## Calculated density and volume per atom of crystals of two elements

For 10 crystals of two elements, density and volume per atom were calculated with PBEsol using the unnamed plane-wave code. The results are given below.

| crystal | structure | density (g/cm³) | volume per atom (Å³) |
|---|---|---|---|
| PbS2 | R-3m | 6.05 | 24.8 |
| PtSb2 | I4/mmm | 10.98 | 22.1 |
| Nb3Tl | Pm-3n | 10.89 | 18.4 |
| SrRu3 | Pmm2 | 9.73 | 16.7 |
| MoSe | NiAs type | 8.88 | 16.4 |
| HfIr3 | Cu3Au type | 20.75 | 15.1 |
| Hf2N | P-31m | 13.72 | 15.0 |
| Pt2Mo | Immm | 18.09 | 14.9 |
| Al3V | I4/mmm | 3.80 | 14.4 |
| TiNi | P4/mmm | 6.83 | 13.0 |

Volume per atom and density show no consistent connection in these data. For the density, the mean atomic mass in u is divided by the volume per atom in Å³, and the quotient is multiplied by 1.6605 to obtain g/cm³. The largest volume per atom in the table belongs to PbS2 (24.8 Å³), the smallest to TiNi (13.0 Å³).